### Maximum atomic spin moment and maximum gap near the Fermi level for a set of point defects in crystals that contain indium

The table lists the maximum atomic spin moment and maximum gap near the Fermi level of 7 point defects in crystals that contain indium. All values were calculated with r2SCAN in the unnamed code. The structures used here had first been relaxed with PBEsol.

| crystal | crystal structure | defect | max. spin moment of an atom (μB) | max. gap near the Fermi level (eV) |
|---|---|---|---|---|
| Ga3In2AsN4 | P1 | Be-doped, cell of 30 atoms | 0.189 | 0.447 |
| In2SeS | – | As-doped, sheet, cell of 32 atoms | 0.257 | 1.429 |
| ScIn2Cu3O6 | C2/m | N-doped, cell of 36 atoms | 0.193 | 1.389 |
| AlInO3 | R32 | N-doped, cell of 40 atoms | 0.596 | 1.449 |
| Al2In3P5 | Imm2 | Al vacancy, cell of 29 atoms | 0.201 | 1.550 |
| ScGa2InO6 | R3 | In vacancy, cell of 39 atoms | 0.509 | 3.228 |
| Sc2Zn2GaInO8 | Cm | Sc vacancy (site 1 of 2), cell of 27 atoms | 0.640 | 1.698 |

In most pairs of crystals, the one with the larger maximum atomic spin moment also had the larger maximum gap near the Fermi level. An example that did not follow was As-doped In2SeS against the Al vacancy in Al2In3P5. The maximum atomic spin moment was 0.257 μB for As-doped In2SeS and 0.201 μB for the Al vacancy in Al2In3P5, yet the maximum gap near the Fermi level of As-doped In2SeS (1.429 eV) was smaller than that of the Al vacancy in Al2In3P5 (1.550 eV).